## Calculated density, band gap and mean nearest-neighbour distance, crystals that contain magnesium

The table lists density, band gap and mean nearest-neighbour distance for 8 crystals that contain magnesium. We compute all values with PBE+D3(BJ) in CP2K 2026.2. Calculations with PBE+D3(BJ) usually underestimate band gaps compared with measured ones.

```
crystal   structure  density (g/cm³)  band gap (eV)  mean nearest-neighbour distance (Å)
CaMg      CsCl type              1.7          0.000                               3.4187
MgAl2          Cmcm              2.4          0.000                               2.8821
MgTl2As2       R-3m              7.2          0.000                               2.8225
MgInS2I        P2/m              4.1          0.930                               2.5851
Mg3SeS2       I-4m2              2.5          2.775                               2.4828
MgZnO2         R-3m              5.2          2.478                               2.1261
MgO        P4_2/mnm              2.7          3.094                               1.9601
MgSiN2        I-42d              3.1          3.656                               1.8403
```

CaMg has the largest mean nearest-neighbour distance in the table, at 3.4187 Å, and MgSiN2 the smallest, at 1.8403 Å. The table shows the mean nearest-neighbour distance mostly running against the band gap: larger band gap, smaller mean nearest-neighbour distance. Compare Mg3SeS2 with MgZnO2: the band gap of Mg3SeS2 is larger (2.775 eV against 2.478 eV), and still its mean nearest-neighbour distance is larger, at 2.4828 Å against 2.1261 Å.